# Summary of lattice parameter a, Debye temperature and shear modulus for crystals of space group I-4 that contain sulfur

This memo covers 9 crystals of space group I-4 that contain sulfur. Their lattice parameter a, Debye temperature and shear modulus were calculated with UPET using PET-OMat-S+D3(BJ), and the results are tabulated below.

<table>
<tr><th>crystal</th><th>a (Å)</th><th>elastic Debye temperature (K)</th><th>shear modulus (GPa)</th></tr>
<tr><td>ZnAgPS4</td><td>5.70</td><td>234.86</td><td>14.0</td></tr>
<tr><td>InPS4</td><td>5.56</td><td>223.14</td><td>12.0</td></tr>
<tr><td>Ga4SeC2S</td><td>5.15</td><td>455.25</td><td>64.4</td></tr>
<tr><td>LiGeBS4</td><td>5.49</td><td>360.04</td><td>23.1</td></tr>
<tr><td>Cd4TeSeS2</td><td>6.10</td><td>178.66</td><td>13.9</td></tr>
<tr><td>In4SeC2S</td><td>5.64</td><td>297.38</td><td>35.6</td></tr>
<tr><td>LiAgB2S4</td><td>5.37</td><td>396.47</td><td>31.3</td></tr>
<tr><td>ScZnCdCuS4</td><td>5.53</td><td>243.60</td><td>16.2</td></tr>
<tr><td>Al4SeC2S</td><td>5.09</td><td>600.90</td><td>66.5</td></tr>
</table>

For shear modulus, the extremes are Al4SeC2S at 66.5 GPa and InPS4 at 12.0 GPa, the former being the highest and the latter the lowest in the table. The data suggest that the shear modulus is generally higher for crystals with a higher Debye temperature. InPS4 and Cd4TeSeS2 are an exception: the Debye temperature of InPS4 is higher (223.14 K against 178.66 K), but its shear modulus of 12.0 GPa is lower than that of Cd4TeSeS2 (13.9 GPa). The shear modulus decreases steadily down the group: Al4SeC2S 66.5 GPa, Ga4SeC2S 64.4 GPa, In4SeC2S 35.6 GPa. For the 3 entries that contain carbon, the mean shear modulus is 55.5 GPa. The remaining entries have a mean of 18.4 GPa.

Whether each of these crystals can actually be prepared is not shown by such calculations, and some of them are purely hypothetical.